Density of states near the Fermi level and maximum atomic spin moment of crystals of space group P4/mmm that contain silver

For 7 crystals of space group P4/mmm that contain silver, density of states near the Fermi level and maximum atomic spin moment were calculated with LDA, using SIESTA 5.4.2. The table gives the results. These calculations used structures already relaxed with PBEsol. Mean atomic masses come from the formulas, not from the calculations.

| crystal | DOS within 0.2 eV of the Fermi level (states/eV per atom) | max. spin moment of an atom (μB) | mean atomic mass (u) |
|---|---|---|---|
| Mn3Al5Ag2 | 0.492 | 2.2 | 52 |
| Mn3Zn5Ag2 | 0.540 | 2.9 | 71 |
| Mn3Cu5Ag2 | 0.642 | 3.4 | 70 |
| CuAg2Rh | 0.885 | 0.3 | 96 |
| CoAg | 1.370 | 1.7 | 83 |
| Co2NiAg | 1.468 | 1.6 | 71 |
| NiAg | 1.499 | 0.3 | 83 |

Crystals with a larger maximum atomic spin moment mostly have a lower mean atomic mass. The tendency does not always hold. For Mn3Zn5Ag2, the maximum atomic spin moment is larger than for Mn3Al5Ag2 (2.9 μB against 2.2 μB), and still its mean atomic mass is higher (71 u against 52 u).